## Crystals of space group P-3m1: densities of states near the Fermi level

The table holds 10 crystals of space group P-3m1. It lists their densities of states near the Fermi level. SIESTA was used to compute these with PBEsol. The crystal structures were relaxed beforehand with PBE. The mean atomic mass is a property of the formula. The calculations do not produce it. These results do not tell us whether every crystal here can be made. Some of them exist only on paper.

```
crystal,mean atomic mass (u),DOS within 0.2 eV of the Fermi level (states/eV per atom)
Hf4W2BN,138,1.015
Zr2NbN3,53,0.362
CdCu2GeO4,47,0.655
Al3Pd2,59,0.241
Fe5Pt,79,0.975
ZrWMo2N4,65,0.385
In2Au3,164,0.288
HfNb2CN2,67,0.360
Al3Pt2,94,0.177
CrMo2,81,0.989
```

Of all crystals here, Hf4W2BN has the highest density of states near the Fermi level. Its value is 1.015 states/eV per atom. The lowest density of states near the Fermi level is that of Al3Pt2, at 0.177 states/eV per atom. In this table, the density of states near the Fermi level and the mean atomic mass show no clear relation.